# Volumes per atom for a set of crystals that contain oxygen

The table below lists the calculated volumes per atom of 13 crystals that contain oxygen, obtained with PET-OMat-S in UPET 0.3.1. The mean atomic mass is not a calculated result: it follows directly from the formula.

| crystal | mean atomic mass (u) | volume per atom (Å³) |
|---|---|---|
| Li2TaVO6 (P4/m) | 34.2 | 10.8 |
| MoTe2O9 (P-3m1) | 41.3 | 13.9 |
| Zr3HfO8 (C2/m) | 48.3 | 13.0 |
| MgCd2O3 (P-3m1) | 49.5 | 12.3 |
| Na2HfWO6 (C2) | 50.4 | 14.2 |
| Ba3Mn4PbO12 (P-3m1) | 51.5 | 13.2 |
| Cu8SeSO2 (F-43m) | 54.3 | 16.9 |
| HfSn3O8 (P2/m) | 55.2 | 12.7 |
| Sr2HfSnO6 (Fm-3m) | 56.8 | 14.0 |
| La2AlTlO6 (P4/mmm) | 60.5 | 13.5 |
| SrCoTeO2 (P4/mmm) | 61.2 | 18.8 |
| RbLaO2 (R-3m) | 64.1 | 20.2 |
| Cs6CuAgO2 (P-6m2) | 100.1 | 42.7 |

The volume per atom ranges from 10.8 Å³ for Li2TaVO6 up to 42.7 Å³ for Cs6CuAgO2. Volume per atom and mean atomic mass tend to move together here, a larger volume per atom mostly coming with a higher mean atomic mass. Compare MoTe2O9 with HfSn3O8. With 13.9 Å³ against 12.7 Å³, MoTe2O9 has the larger volume per atom, and still its mean atomic mass is lower: 41.3 u against 55.2 u.